Films with (010) faces: band gap and ionisation energy

For 13 films with (010) faces, band gap and ionisation energy were calculated with r2SCAN+rVV10 using the unnamed plane-wave code. The results are given below.

| crystal | crystal structure | film | band gap (eV) | ionisation energy (eV) |
|---|---|---|---|---|
| FeAsSe(010) | P2_1/c | 5.8 Å | 0.3 | 4.981 |
| HgP4(010) | P2_1/c | 10.4 Å | 0.7 | 5.108 |
| MgZnO2(010) | Pmc2_1 | 22.4 Å | 2.1 | 5.170 |
| MgVO3(010) | Cmcm | 20.3 Å | 1.5 | 5.202 |
| AlGaIn3P5(010) | Cm | 8.1 Å | 1.6 | 5.609 |
| LiInSe2(010) | Pna2_1 | 8.6 Å | 2.3 | 6.296 |
| SrW2O6(010) | C2/m | 4.4 Å | 3.0 | 6.582 |
| SiGeN2O(010) | Cm | 6.0 Å | 2.4 | 6.875 |
| LaTaO4(010) | P2/c | 17.0 Å | 4.4 | 7.052 |
| HfO2(010) | Pnma | 8.2 Å | 4.3 | 7.280 |
| TaInO4(010) | P2/c | 11.6 Å | 3.7 | 7.335 |
| HfSnO4(010) | Cmmm | 13.8 Å | 2.4 | 7.671 |
| TaGaO4(010) | P2/c | 16.7 Å | 3.8 | 7.939 |

The highest ionisation energy in the table belongs to TaGaO4(010) (7.939 eV), the lowest to FeAsSe(010) (4.981 eV). On the whole, ionisation energy follows band gap. Entries with a larger band gap mostly show a higher ionisation energy. LaTaO4(010) and HfSnO4(010) deviate from this tendency. LaTaO4(010) has the larger band gap of the two (4.4 eV against 2.4 eV), yet its ionisation energy is lower than that of HfSnO4(010) (7.052 eV against 7.671 eV). The 3 crystals that contain tantalum have a mean ionisation energy of 7.442 eV. The others have a mean of 6.077 eV.